Calculated lattice parameter a, minimum direct gap and density of crystals of space group R-3 that contain sulfur

We ran PBEsol calculations in GPAW for 6 crystals of space group R-3 that contain sulfur. The table shows the resulting lattice parameter a, minimum direct gap and density.

```
crystal   a (Å)  minimum direct gap (eV)  density (g/cm³)
MgTiS3   6.1661                     1.10             2.98
AlInS3   6.2773                     1.69             4.07
Cr2S3    5.7870                     0.30             4.23
Li3SbS3  7.0711                     2.06             2.87
Cu3BiS3  6.6697                     0.65             6.52
LiNbS3   6.1510                     1.07             3.43
```

- Li3SbS3 has the largest lattice parameter a, at 7.0711 Å. Cr2S3 has the smallest lattice parameter a, at 5.7870 Å.
- Where the lattice parameter a is larger, the minimum direct gap is usually larger too.
- Cu3BiS3 is an exception. Its lattice parameter a is larger than that of MgTiS3 (6.6697 Å against 6.1661 Å), but its minimum direct gap is smaller (0.65 eV against 1.10 eV).